Crystals that contain selenium: band gaps

For 10 crystals that contain selenium, the band gaps were calculated with vdW-DF3-opt2 in Quantum ESPRESSO, and the results are collected below. Before these calculations, the structures were relaxed with r2SCAN, which is not the method used for the values themselves. The mean atomic mass needs no calculation of the crystal, since it follows from the formula alone.

<table>
<tr><th>crystal</th><th>structure</th><th>mean atomic mass (u)</th><th>band gap (eV)</th></tr>
<tr><td>Ga2AgAsSe2</td><td>I-4m2</td><td>80</td><td>0.0</td></tr>
<tr><td>ZnCd4Te4Se</td><td>R3m</td><td>110</td><td>0.3</td></tr>
<tr><td>ScGa2InSe6</td><td>Imm2</td><td>77</td><td>0.0</td></tr>
<tr><td>ZnCd2Se3</td><td>P3m1</td><td>88</td><td>0.4</td></tr>
<tr><td>Cd5Te4Se</td><td>R3m</td><td>115</td><td>0.2</td></tr>
<tr><td>MgCdSe2</td><td>R3m</td><td>74</td><td>1.3</td></tr>
<tr><td>Zn5Te4Se</td><td>R3m</td><td>92</td><td>0.6</td></tr>
<tr><td>Hg5Te4Se</td><td>R3m</td><td>159</td><td>0.0</td></tr>
<tr><td>ZnCu2GeSe4</td><td>I-42m</td><td>73</td><td>0.0</td></tr>
<tr><td>Cd2TeSe</td><td>P4/nmm</td><td>108</td><td>0.0</td></tr>
</table>

Going down the group in the series Zn5Te4Se 0.6 eV, Cd5Te4Se 0.2 eV, Hg5Te4Se 0.0 eV, the band gap decreases steadily. For these crystals, there is no evident connection between the mean atomic mass and the band gap. MgCdSe2 and ZnCu2GeSe4 have nearly the same mean atomic mass, 74 u and 73 u, but clearly different band gaps, 1.3 eV and 0.0 eV.